Computed surface energy and mean nearest-neighbour distance across films with (110) faces

This table holds calculated surface energy and mean nearest-neighbour distance for 9 films with (110) faces. The method was MACE-MPA-0, and the program was MACE 0.3.16.

```
crystal	crystal structure	film	surface energy (J/m²)	mean nearest-neighbour distance (Å)
CrB(110)	I4_1/amd	4.1 Å	3.09	1.92
Ta2O5(110)	Cmmm	11.1 Å	0.59	1.92
NiSi(110)	Pnma	5.6 Å	1.81	2.23
BeSiAs2(110)	I-42d	7.5 Å	0.82	2.27
SnS(110)	Pnma	7.6 Å	0.30	2.56
FePd(110)	P4/mmm	15.3 Å	1.73	2.66
PtRh(110)	P4/mmm	3.8 Å	2.08	2.68
AuW(110)	CsCl type	4.5 Å	0.99	2.72
Au(110)	bcc	9.3 Å	0.73	2.86
```

Plotted against the mean nearest-neighbour distance, the surface energy shows no clear pattern. Top of the range in surface energy: CrB(110), 3.09 J/m². Bottom: SnS(110), 0.30 J/m².